Using Quantum ESPRESSO 7.5, the heat capacity at 300 K, effective electron mass and maximum zone-centre phonon frequency without LO shift of 8 crystals of space group P4/nmm were calculated with PBEsol. The results are set out in the table below.

| crystal | isobaric heat capacity at 300 K (J/(K·mol of atoms)) | electron mass (mₑ) | max. phonon at Γ, no LO shift (cm⁻¹) |
|---|---|---|---|
| BaIF | 24.96 | 0.5 | 249.1 |
| RbLiS | 23.64 | 0.3 | 391.9 |
| KMgP | 23.51 | 0.2 | 342.4 |
| NaLiS | 22.84 | 0.3 | 444.8 |
| SrIF | 23.98 | 0.4 | 288.7 |
| KLiS | 23.28 | 0.3 | 408.9 |
| SrClF | 24.11 | 0.5 | 309.4 |
| SrZnAsF | 24.00 | 0.2 | 292.3 |

By and large, the maximum zone-centre phonon frequency without LO shift falls as the heat capacity at 300 K rises in this table, so that a higher heat capacity at 300 K usually means a lower maximum zone-centre phonon frequency without LO shift. An exception is SrClF: its heat capacity at 300 K is higher than that of SrIF (24.11 J/(K·mol of atoms) against 23.98 J/(K·mol of atoms)), yet its maximum zone-centre phonon frequency without LO shift is higher (309.4 cm⁻¹ against 288.7 cm⁻¹). Along NaLiS 22.84 J/(K·mol of atoms), KLiS 23.28 J/(K·mol of atoms), RbLiS 23.64 J/(K·mol of atoms), where one element moves down its group while the rest stay the same, the heat capacity at 300 K increases step by step.